## A table of Debye temperature, bulk modulus, density and volume per atom for crystals of space group Pm

For 8 crystals of space group Pm, we calculated the Debye temperature, bulk modulus, density and volume per atom using PBEsol as implemented in VASP, and the results are collected here.

```
crystal,elastic Debye temperature (K),bulk modulus (GPa),density (g/cm³),volume per atom (Å³)
AlGaIn2Se4,228.18,33.61,5.60,23.793
Mg2ZnCdTe2O2,249.05,60.61,5.43,19.645
Zn4TeSeS2,287.06,65.49,4.99,22.117
GaIn3SbP3,274.70,60.62,4.99,26.163
Al3GaSb3As,287.72,56.93,4.47,27.454
Al3GaSb2As2,311.68,60.91,4.36,25.884
Ca2Br3Cl,194.31,21.68,3.19,30.790
K4Na4AsPCl2,200.50,14.52,2.04,28.813
```

The bulk modulus ranges from 14.52 GPa for K4Na4AsPCl2 to 65.49 GPa for Zn4TeSeS2. Crystals with a higher Debye temperature tend to have a higher bulk modulus as well. An exception appears for Al3GaSb3As and GaIn3SbP3, where Al3GaSb3As has the higher Debye temperature (287.72 K against 274.70 K) but a lower bulk modulus (56.93 GPa against 60.62 GPa). The 3 crystals that contain antimony have a mean bulk modulus of 59.49 GPa, compared with 39.18 GPa for the rest.